Computed band gap and ionisation energy for single layers that contain chlorine

Listed here are 7 single layers that contain chlorine together with their band gap and ionisation energy. All values were obtained from PW91 calculations carried out in GPAW.

```
crystal,band gap (eV),ionisation energy (eV)
Mg3Br5Cl,4.9,7.48
Mg3Br4Cl2,5.1,7.66
BiCl3,3.3,7.84
MgCdCl4,4.2,8.01
CaCdCl4,4.0,8.11
InCl3,3.8,8.25
YCl3,5.1,8.44
```

Taken as a group, the 3 crystals that contain magnesium average 4.7 eV in band gap. The others average 4.0 eV. Knowing the band gap of a crystal in this table gives little indication of its ionisation energy.